**Calculated lattice parameter a and density for crystals with the rock-salt structure that contain bismuth**

For 12 crystals with the rock-salt structure that contain bismuth, the lattice parameter a and density were calculated with r2SCAN in VASP 6.6.1. The results are listed in the table below.

| crystal | a (Å) | density (g/cm³) |
|---|---|---|
| LaBi | 6.6627 | 7.8 |
| BiTe | 6.4706 | 8.3 |
| GdBi | 6.3790 | 9.4 |
| BiSb | 6.3545 | 8.6 |
| HoBi | 6.3266 | 9.8 |
| SnBi | 6.3144 | 8.6 |
| InBi | 6.2593 | 8.8 |
| BiSe | 6.1210 | 8.3 |
| GaBi | 5.9331 | 8.9 |
| AgBi | 5.9028 | 10.2 |
| PdBi | 5.6808 | 11.4 |
| NiBi | 5.4090 | 11.2 |

As a rule, a higher density goes with a smaller lattice parameter a, though not in every case. Compare GdBi (density 9.4 g/cm³, lattice parameter a 6.3790 Å) with BiSe (density 8.3 g/cm³, lattice parameter a 6.1210 Å). The density is higher for GdBi, but the lattice parameter a is larger, contrary to the tendency.